**Computed lattice parameter b and mean nearest-neighbour distance of crystals of space group P2/m that contain chlorine**

Calculations with MACE-MPA-0 in MACE were carried out for 8 crystals of space group P2/m that contain chlorine. The table lists the resulting lattice parameter b and mean nearest-neighbour distance. Unlike the other columns, the mean atomic mass came directly from the composition.

| crystal | mean atomic mass (u) | b (Å) | mean nearest-neighbour distance (Å) |
|---|---|---|---|
| TiPtP2Cl2 | 62.6 | 3.744 | 2.340 |
| HfPtP2Cl2 | 84.4 | 3.807 | 2.403 |
| Y4SbClO4 | 57.7 | 3.851 | 2.417 |
| ZrPtP2Cl2 | 69.9 | 3.763 | 2.420 |
| Li5PCl2 | 17.1 | 4.114 | 2.457 |
| GaHgS2Cl | 74.0 | 3.503 | 2.521 |
| CaBrCl | 51.8 | 4.272 | 2.814 |
| K6BrCl5 | 41.0 | 4.558 | 3.204 |

In most cases, the crystals with the higher mean atomic mass showed the smaller lattice parameter b. HfPtP2Cl2 and TiPtP2Cl2 went against this trend. HfPtP2Cl2 had the higher mean atomic mass of the two (84.4 u against 62.6 u), yet its lattice parameter b was larger: 3.807 Å against 3.744 Å. In the series TiPtP2Cl2 3.744 Å, ZrPtP2Cl2 3.763 Å, HfPtP2Cl2 3.807 Å, where one element moved down a group, the lattice parameter b rose at each step.